The table lists heat capacity at 300 K, volume per atom and Drude plasma energy for 10 crystals that contain bismuth, all computed with PBEsol in VASP 6.6.1.

```
crystal     structure  isobaric heat capacity at 300 K (J/(K·mol of atoms))  volume per atom (Å³)  Drude plasma energy (eV)
SrBi3      Cu3Au type                                                  26.4                  31.0                       6.6
Au2SnBi         P-6m2                                                  25.5                  23.9                       7.2
PtBi        NiAs type                                                  25.3                  22.6                       7.2
NiBi        NiAs type                                                  25.2                  18.9                       6.5
RhBi        NiAs type                                                  25.2                  20.6                       6.3
LaBi        rock salt                                                  24.9                  35.2                       1.7
MgCuBi   half-Heusler                                                  24.7                  21.2                       3.9
YBi         rock salt                                                  24.7                  30.3                       2.7
ScBi        rock salt                                                  24.6                  26.2                       2.9
MgNiBi   half-Heusler                                                  24.6                  19.7                       5.6
```

- A higher Drude plasma energy usually goes with a higher heat capacity at 300 K.
- An exception: MgNiBi has a higher Drude plasma energy than LaBi (5.6 eV, 1.7 eV), and still its heat capacity at 300 K is lower (24.6 J/(K·mol of atoms), 24.9 J/(K·mol of atoms)).
- Down the group, the heat capacity at 300 K goes up step by step (ScBi 24.6 J/(K·mol of atoms), YBi 24.7 J/(K·mol of atoms), LaBi 24.9 J/(K·mol of atoms)).